For 10 films that contain phosphorus, the ionisation energy, minimum direct gap and electron affinity were calculated at the LAK level in VASP 6.6.1. The results are tabulated below. The structures were not relaxed in these runs. They had been relaxed earlier with PBE.

| crystal | crystal structure | film | ionisation energy (eV) | minimum direct gap (eV) | electron affinity (eV) |
|---|---|---|---|---|---|
| Al2AsP(11-20) | P3m1 | 5.9 Å | 5.85 | 1.82 | 4.321 |
| AlInP2(11-20) | R3m | 8.1 Å | 5.92 | 2.33 | 3.867 |
| B2PN(11-20) | R3m | 5.8 Å | 5.64 | 1.57 | 4.074 |
| GaP(110) | zinc blende | 7.8 Å | 5.79 | 2.48 | 3.971 |
| BP(11-20) | wurtzite | 8.0 Å | 5.99 | 2.03 | 4.508 |
| Al5AsP4(11-20) | R3m | 7.9 Å | 6.04 | 2.08 | 4.108 |
| Al2PN(11-20) | P3m1 | 8.7 Å | 5.37 | 1.78 | 3.593 |
| Al3As2P(010) | Imm2 | 18.0 Å | 5.79 | 2.06 | 4.156 |
| K4ZnP2(11-20) | R-3m | 5.7 Å | 2.18 | 0.66 | 1.523 |
| Al5SbAs3P(11-20) | R3m | 8.2 Å | 5.38 | 1.70 | 4.004 |

The ionisation energy was highest for Al5AsP4(11-20) (6.04 eV) and lowest for K4ZnP2(11-20) (2.18 eV). Crystals with a larger minimum direct gap generally had a higher ionisation energy as well. Against the tendency, GaP(110) shows a larger minimum direct gap than BP(11-20) (2.48 eV vs. 2.03 eV), while its ionisation energy is lower (5.79 eV vs. 5.99 eV). Another departure from the tendency was recorded for Al2PN(11-20) against B2PN(11-20). Although Al2PN(11-20) had the larger minimum direct gap of the two (1.78 eV versus 1.57 eV), its ionisation energy was lower than that of B2PN(11-20) (5.37 eV versus 5.64 eV).